Listed: surface energy and density of states near the Fermi level of 9 films with (111) faces. All values were calculated with PBE in FLEUR MaX-R8.1.

```
crystal,crystal structure,film,surface energy (J/m²),DOS within 0.2 eV of the Fermi level (states/eV per atom)
Mo(111),bcc,12.8 Å,3.1,0.847
Ru(111),fcc,17.6 Å,2.3,1.240
HfRh3(111),Cu3Au type,4.5 Å,2.1,1.226
Ni(111),fcc,6.1 Å,2.0,1.894
Ir2P(111),antifluorite,12.9 Å,1.8,0.400
Be2B(111),antifluorite,15.8 Å,1.8,0.321
Ti3Sn(111),Cu3Au type,4.8 Å,1.4,2.037
Pd(111),fcc,13.7 Å,1.3,2.304
TiH2(111),fluorite,10.2 Å,1.3,0.748
```

The density of states near the Fermi level does not follow the surface energy in any clear way here.